Here are the density, band gap and mean nearest-neighbour distance of 17 crystals that contain silicon, as obtained from PBE+U calculations with SIESTA 5.4.2. The mean atomic mass follows from the formula alone and was not computed.

\begin{tabular}{lrrrrr}
\hline
crystal & structure & density (g/cm³) & band gap (eV) & mean nearest-neighbour distance (Å) & mean atomic mass (u) \\
\hline
SiO2 & P3\_121 & 2.603 & 5.735 & 1.64 & 20.0 \\
SiGeO4 & Cmmm & 5.058 & 2.201 & 1.83 & 27.5 \\
SnSiO4 & F-43m & 2.485 & 2.260 & 1.69 & 35.1 \\
ZrSiO4 & F-43m & 2.119 & 5.258 & 1.70 & 30.6 \\
TiSi2SnO8 & Immm & 4.868 & 2.042 & 1.86 & 29.2 \\
TiSiO4 & Cmcm & 3.424 & 1.984 & 1.69 & 23.3 \\
ZrSiO4 & Cmmm & 4.786 & 1.307 & 1.87 & 30.6 \\
SiCO4 & I-4 & 2.765 & 7.038 & 1.44 & 17.3 \\
TiSiO4 & C2 & 2.243 & 3.840 & 1.72 & 23.3 \\
HfSiO4 & F-43m & 3.178 & 5.138 & 1.69 & 45.1 \\
TiSiO4 & Cmmm & 4.070 & 1.397 & 1.85 & 23.3 \\
Mg2SiO4 & spinel & 3.421 & 4.522 & 1.81 & 20.1 \\
CaZnSi2O6 & C2/c & 3.738 & 4.128 & 1.75 & 25.8 \\
SiGeO4 & F-43m & 2.314 & 3.613 & 1.65 & 27.5 \\
ZrSi3O8 & P3m1 & 2.054 & 4.777 & 1.66 & 25.3 \\
Si2GeO6 & C2 & 3.200 & 4.278 & 1.66 & 25.0 \\
SiCO4 & F-43m & 2.091 & 5.769 & 1.42 & 17.3 \\
\hline
\end{tabular}

Of all entries, SiCO4 (I-4) has the largest band gap (7.038 eV), while the band gap of ZrSiO4 (Cmmm) is smallest (1.307 eV). The band gap and the mean nearest-neighbour distance tend to move in opposite directions in this table. ZrSiO4 (F-43m) and SiGeO4 (F-43m) go against this: the band gap of ZrSiO4 (F-43m) is larger (5.258 eV against 3.613 eV), yet its mean nearest-neighbour distance is larger (1.70 Å against 1.65 Å). The same happens with Mg2SiO4 and SnSiO4. Although Mg2SiO4 has the larger band gap, 4.522 eV against 2.260 eV, its mean nearest-neighbour distance of 1.81 Å is larger than that of SnSiO4, which is 1.69 Å.